This table covers 8 point defects in crystals that contain selenium. It shows outward shift of the neighbours, maximum shift of a host atom and defect formation energy. Each value is a PET-OMat-S result from UPET.

```
crystal	crystal structure	defect	mean outward shift of neighbours (Å)	max. shift of a host atom (Å)	defect formation energy (eV)
Pb8Te4Se3S	C2/m	Te vacancy (site 1 of 2), cell of 31 atoms	0.05	0.2	1.979
Co3Si2SeS	R3m	Co-on-Si antisite (8-fold site), cell of 28 atoms	0.04	0.2	0.954
Zn2Cd3TeSe4	Imm2	Te-on-Cd antisite (next to 2 Se and 2 Te), cell of 30 atoms	0.04	0.3	2.165
Zn3SeS2	R3m	Zn vacancy (site 5 of 6), cell of 35 atoms	-0.04	0.2	3.416
Zn2BeTeSe2	P3m1	Zn vacancy (next to 4 Se), cell of 23 atoms	-0.08	0.1	2.992
Sn2TeSe	R-3m	Se vacancy, cell of 27 atoms	-0.08	0.2	1.917
Mg4P2Se	P4/mmm	P-on-Se antisite, cell of 28 atoms	-0.09	0.1	1.496
Cd3SeS2	P31m	S vacancy (site 2 of 2), cell of 35 atoms	-0.21	0.6	2.482
```

Outward shift of the neighbours spans from −0.21 Å for the S vacancy in Cd3SeS2 to 0.05 Å for the Te vacancy in Pb8Te4Se3S. So the Te vacancy in Pb8Te4Se3S has the largest outward shift of the neighbours and the S vacancy in Cd3SeS2 the smallest outward shift of the neighbours. Outward shift of the neighbours and defect formation energy do not follow each other in any clear way in this set. All defects here are neutral. Energies refer to atoms exchanged with the pure elements.